## Calculated change in volume per atom and distance to the site's neighbours across point defects in crystals that contain zinc

The table below lists the change in volume per atom and distance to the site's neighbours of 16 point defects in crystals that contain zinc, all calculated with r2SCAN in VASP 6.6.1.

```
crystal,crystal structure,defect,change in volume (%),mean distance to neighbours (Å)
KZnBi,P4/nmm,12.5% Ga,1.1,2.8934
Zn4Hg2TeSe5,P3m1,16.7% Tl,1.0,2.8114
LiZn3,P6_3/mmc,8.33% Ag,1.8,2.7219
MgZnSe2,P3m1,5.56% Sb,1.5,2.7056
RbZn4As3,P4/mmm,25% Ga,4.0,2.5736
Zn5CdSe3S3,P3m1,"Sb-doped, cell of 36 atoms",2.1,2.5705
Zn2BeS3,P3m1,12.5% In,3.8,2.5704
Mg6ZnS7,R-3m,16.7% Al,-0.3,2.5129
Zn5Te2Se2S,Imm2,20% Ga,2.2,2.4751
MgZn2CdS4,P3m1,"Ag-doped, cell of 32 atoms",-0.9,2.4747
MgZn3O4,P3m1,16.7% Ag,3.5,2.1895
BaZnSO,Cmcm,25% In,4.8,2.1414
ZnCuO2,R3m,14.3% In,2.7,2.0676
Mg2Zn3O5,R3m,"Li-doped, cell of 30 atoms",-1.0,1.9958
Zn2SiSnN4,Pc,12.5% Al,0.2,1.9117
Mg3ZnO4,P3m1,"Ga-doped, cell of 32 atoms",0.9,1.9065
```

- For change in volume per atom, the extremes are BaZnSO with 25% In (4.8 %), with the largest value, and Li-doped Mg2Zn3O5 (-1.0 %), with the smallest value.
- No clear pattern connects distance to the site's neighbours with change in volume per atom across the table.
- Zn5Te2Se2S with 20% Ga and Ag-doped MgZn2CdS4 have nearly the same distance to the site's neighbours (2.4751 Å and 2.4747 Å), but their change in volume per atom differs clearly: 2.2 % against -0.9 %.
- On average, the change in volume per atom is 0.6 % for the 6 crystals that contain magnesium, and 2.4 % for the others.